**Crystals that contain vanadium and their density of states near the Fermi level, formation energy and volume per atom**

For 7 crystals that contain vanadium, the density of states near the Fermi level, formation energy and volume per atom given below were obtained from LDA calculations carried out in GPAW. No calculation is needed for the mean atomic mass, which follows from the composition given by the formula.

| crystal | DOS within 0.2 eV of the Fermi level (states/eV per atom) | mean atomic mass (u) | formation energy (eV/atom) | volume per atom (Å³) |
|---|---|---|---|---|
| TiVSi2 (Pmmm) | 0.68 | 38.7 | −0.48 | 13.1 |
| V3Pd (Pm-3n) | 1.49 | 64.8 | −0.16 | 13.1 |
| TaVF (Cm) | 0.52 | 83.6 | −0.99 | 12.9 |
| VWMoC (P3m1) | 0.96 | 85.7 | 0.18 | 12.5 |
| VNi2 (Immm) | 0.81 | 56.1 | −0.29 | 10.7 |
| V2PC (P6_3/mmc) | 0.45 | 36.2 | −0.80 | 10.6 |
| Ta2VC3 (Immm) | 0.42 | 74.8 | −0.60 | 10.1 |

- The highest formation energy in the table belongs to VWMoC (0.18 eV/atom), the lowest formation energy to TaVF (−0.99 eV/atom).
- Density of states near the Fermi level and formation energy are positively correlated in this set: crystals whose density of states near the Fermi level is higher mostly have a higher formation energy.
- Compared with Ta2VC3, TaVF combines a higher density of states near the Fermi level (0.52 states/eV per atom versus 0.42 states/eV per atom) with a lower formation energy (−0.99 eV/atom versus −0.60 eV/atom), contrary to the tendency stated above.